**Comparing crystals of space group Imm2 that contain tin by lattice parameter a, minimum optical phonon frequency and band gap**

The following table holds results for 7 crystals of space group Imm2 that contain tin, namely their lattice parameter a, minimum optical phonon frequency and band gap. These were computed with LDA in CP2K.

| crystal | a (Å) | min. optical phonon at Γ (cm⁻¹) | band gap (eV) |
|---|---|---|---|
| Si5Sn | 3.93 | 94.2 | 0.3 |
| Si2Sn | 4.05 | 73.2 | 0.3 |
| Si3Ge5Sn2 | 4.02 | 56.7 | 0.3 |
| Si2Ge3Sn | 4.00 | 70.1 | 0.3 |
| SnPb2SeS2 | 4.12 | -66.7 | 0.0 |
| GeSn2C2 | 2.93 | -34.7 | 0.0 |
| Si3GeSn2 | 4.05 | 53.7 | 0.0 |

As a general tendency, the minimum optical phonon frequency and the band gap rise together: crystals whose minimum optical phonon frequency is higher usually have a larger band gap. The two ends of the minimum optical phonon frequency column are Si5Sn, whose value of 94.2 cm⁻¹ is the highest, and SnPb2SeS2, whose value of -66.7 cm⁻¹ is the lowest. As is usual for LDA, the calculated band gaps are expected to be smaller than measured ones. By convention, the phonon frequencies in this table are given as negative when they are imaginary. A structure with such a frequency is not stable in its present form.